This entry covers 13 films with (11-20) faces. Their ionisation energy, electron affinity and band gap come from LAK calculations run in VASP. Each crystal structure had first been relaxed with r2SCAN, and these calculations build on that.

```
crystal            crystal structure    film  ionisation energy (eV)  electron affinity (eV)  band gap (eV)
ZnHgS2(11-20)                    R3m   7.9 Å                   6.215                    4.29           1.92
Al2PN(11-20)                     R3m   8.7 Å                   5.261                    3.88           1.38
GeTe(11-20)                      R3m   4.2 Å                   4.666                    4.03           0.64
HgCdTe2(11-20)                  P3m1   9.2 Å                   5.367                    3.92           1.45
AlSb(11-20)                 wurtzite   6.5 Å                   5.229                    4.32           0.91
ZnHgSe2(11-20)                  P3m1   8.3 Å                   5.914                    4.22           1.70
Zn2BeS3(11-20)                  P3m1   5.5 Å                   6.562                    3.39           3.17
KClO3(11-20)                     R3m  11.4 Å                   6.855                    0.90           5.95
ZnHgSeS(11-20)                  P3m1   8.1 Å                   6.161                    4.25           1.91
AlInSbP(11-20)                  P3m1   6.4 Å                   5.351                    4.20           1.15
Ge2SnTe2Se(11-20)               P3m1   8.4 Å                   4.869                    3.94           0.93
GaInP2(11-20)                   P3m1   4.0 Å                   5.941                    3.66           2.28
LaCuO2(11-20)                   R-3m   7.6 Å                   3.808                    1.56           2.25
```

The band gap ranges from 0.64 eV for GeTe(11-20) up to 5.95 eV for KClO3(11-20). The ionisation energy mostly rises along with the band gap. LaCuO2(11-20) and AlInSbP(11-20) go against this: LaCuO2(11-20) has a band gap of 2.25 eV and AlInSbP(11-20) one of 1.15 eV, but the ionisation energy is 3.808 eV for LaCuO2(11-20) and 5.351 eV for AlInSbP(11-20), so that of LaCuO2(11-20) is lower. For the 3 crystals that contain tellurium, the mean band gap is 1.01 eV, while the other crystals average 2.26 eV. GaInP2(11-20) and LaCuO2(11-20) have nearly the same band gap (2.28 eV and 2.25 eV) but clearly different ionisation energies (5.941 eV and 3.808 eV).